# Results for crystals of the NiAs type: Debye temperature and bulk modulus

The table lists the Debye temperature and bulk modulus of 17 crystals of the NiAs type, calculated with PBEsol in the unnamed plane-wave code.

| crystal | elastic Debye temperature (K) | bulk modulus (GPa) |
|---|---|---|
| AlN | 1103.56 | 251.73 |
| ZrN | 669.29 | 264.95 |
| MoP | 620.88 | 237.21 |
| TaN | 583.23 | 364.08 |
| AlRu | 517.38 | 207.22 |
| WN | 415.21 | 393.20 |
| SrO | 396.19 | 90.10 |
| ZrSi | 379.94 | 114.79 |
| NiGe | 362.09 | 158.03 |
| NiSb | 327.93 | 129.99 |
| PaN | 294.01 | 205.24 |
| NiS | 284.44 | 160.39 |
| CuSn | 278.01 | 92.37 |
| PdSb | 237.53 | 122.33 |
| PtSb | 203.86 | 141.28 |
| SmY | 178.93 | 28.55 |
| AuBi | 143.71 | 90.99 |

The Debye temperature generally follows the bulk modulus: a higher bulk modulus mostly comes with a higher Debye temperature. Compare PtSb and SrO: the bulk modulus is 141.28 GPa for PtSb and 90.10 GPa for SrO, yet the Debye temperature of PtSb, 203.86 K, is lower than that of SrO, 396.19 K. Another counterexample is found in NiS and ZrSi. With 160.39 GPa, NiS has a higher bulk modulus than ZrSi with 114.79 GPa, while its Debye temperature (284.44 K) is lower than that of ZrSi (379.94 K). Of all entries, AlN has the highest Debye temperature, 1103.56 K, and AuBi the lowest, 143.71 K. Replacing one element by the next in its group lowers the Debye temperature at each step: NiSb 327.93 K, PdSb 237.53 K, PtSb 203.86 K.